Each of the 6 crystals of space group Imm2 in the table was calculated with PET-OMat-S in UPET 0.3.1, and the rows give the resulting Debye temperature and bulk modulus.

| crystal | elastic Debye temperature (K) | bulk modulus (GPa) |
|---|---|---|
| Si2Ge3Sn | 343.77 | 60.37 |
| AlGaInP3 | 386.74 | 71.81 |
| AlCuPt | 307.37 | 163.76 |
| Ta2SeC | 422.87 | 206.28 |
| HfVN2 | 629.55 | 265.98 |
| TaVC2 | 558.31 | 290.53 |

Of all crystals in the table, TaVC2 has the highest bulk modulus, at 290.53 GPa, and Si2Ge3Sn the lowest, at 60.37 GPa. Crystals with a higher bulk modulus tend to have a higher Debye temperature as well. The bulk modulus of AlCuPt is higher than that of Si2Ge3Sn, 163.76 GPa compared with 60.37 GPa, and still its Debye temperature is lower: 307.37 K for AlCuPt, 343.77 K for Si2Ge3Sn.